For 11 crystals that contain oxygen, the mean nearest-neighbour distances were calculated with HISS+SOC in the unnamed plane-wave code, and the results are collected in the table. The column for mean atomic mass is derived from the formula rather than from the calculations.

```
crystal   structure  mean nearest-neighbour distance (Å)  mean atomic mass (u)
MgV2O6         C2/m                                 1.71                    25
MgTa2O6        C2/m                                 1.87                    54
SiSn3O8        Cmmm                                 1.89                    43
SrW2O6         C2/m                                 1.95                    61
BaW2O6         C2/m                                 1.97                    67
PdRhO2         R-3m                                 1.99                    60
PdRuO2         R-3m                                 1.99                    60
Ca2ZnWO6       I4/m                                 2.01                    43
Ba2ZnWO6      Fm-3m                                 2.12                    62
Ba2IrO4      I4/mmm                                 2.20                    76
BaO        P6_3/mmc                                 2.61                    77
```

The mean nearest-neighbour distance ranges from 1.71 Å for MgV2O6 to 2.61 Å for BaO. Crystals with a higher mean atomic mass tend to have a larger mean nearest-neighbour distance as well. The trend does not hold everywhere. Compared with Ca2ZnWO6, SrW2O6 has a higher mean atomic mass (61 u against 43 u), but its mean nearest-neighbour distance is smaller (1.95 Å against 2.01 Å).